Crystals of space group Fm-3m that contain palladium: formation energy, volume per atom and maximum atomic spin moment

The following formation energy, volume per atom and maximum atomic spin moment of 12 crystals of space group Fm-3m that contain palladium come from calculations I ran in VASP with PBE. The mean atomic mass is not a calculated result but follows directly from the formula.

```json
[
  {"crystal": "Sc6Mn16Pd7", "formation energy (eV/atom)": -0.07, "volume per atom (Å³)": 16.33, "max. spin moment of an atom (μB)": 3.5, "mean atomic mass (u)": 65.30},
  {"crystal": "V6Ga16Pd7", "formation energy (eV/atom)": -0.30, "volume per atom (Å³)": 15.93, "max. spin moment of an atom (μB)": 1.8, "mean atomic mass (u)": 74.70},
  {"crystal": "Zr6NiPd6Si16", "formation energy (eV/atom)": -0.40, "volume per atom (Å³)": 15.70, "max. spin moment of an atom (μB)": 0.0, "mean atomic mass (u)": 58.41},
  {"crystal": "V6Zn8Al8Pd7", "formation energy (eV/atom)": -0.31, "volume per atom (Å³)": 15.35, "max. spin moment of an atom (μB)": 0.0, "mean atomic mass (u)": 61.71},
  {"crystal": "FePd3", "formation energy (eV/atom)": -0.01, "volume per atom (Å³)": 14.88, "max. spin moment of an atom (μB)": 3.3, "mean atomic mass (u)": 93.78},
  {"crystal": "Ta6Ga16Ni6Pd", "formation energy (eV/atom)": -0.23, "volume per atom (Å³)": 14.69, "max. spin moment of an atom (μB)": 0.0, "mean atomic mass (u)": 91.72},
  {"crystal": "V3Cu8Pd12P6", "formation energy (eV/atom)": -0.15, "volume per atom (Å³)": 14.54, "max. spin moment of an atom (μB)": 2.5, "mean atomic mass (u)": 73.24},
  {"crystal": "Fe20Pd3As6", "formation energy (eV/atom)": 0.08, "volume per atom (Å³)": 13.35, "max. spin moment of an atom (μB)": 2.5, "mean atomic mass (u)": 65.02},
  {"crystal": "V3Pd20B6", "formation energy (eV/atom)": -0.21, "volume per atom (Å³)": 13.27, "max. spin moment of an atom (μB)": 1.9, "mean atomic mass (u)": 80.90},
  {"crystal": "Ni12Pd8W3Si6", "formation energy (eV/atom)": -0.20, "volume per atom (Å³)": 13.25, "max. spin moment of an atom (μB)": 0.0, "mean atomic mass (u)": 78.47},
  {"crystal": "Ti2MnPd20C6", "formation energy (eV/atom)": 0.23, "volume per atom (Å³)": 13.20, "max. spin moment of an atom (μB)": 3.9, "mean atomic mass (u)": 81.07},
  {"crystal": "Ni3Pd", "formation energy (eV/atom)": 0.12, "volume per atom (Å³)": 12.22, "max. spin moment of an atom (μB)": 0.7, "mean atomic mass (u)": 70.62}
]
```

Taking only the 4 crystals that contain nickel, the mean maximum atomic spin moment is 0.2 μB, compared with 2.4 μB for all other entries. As a rule, a larger maximum atomic spin moment goes with a higher formation energy in this table, with some exceptions. V3Cu8Pd12P6 and Ni3Pd go against this: V3Cu8Pd12P6 has the larger maximum atomic spin moment of the two (2.5 μB against 0.7 μB), yet its formation energy is lower (−0.15 eV/atom against 0.12 eV/atom).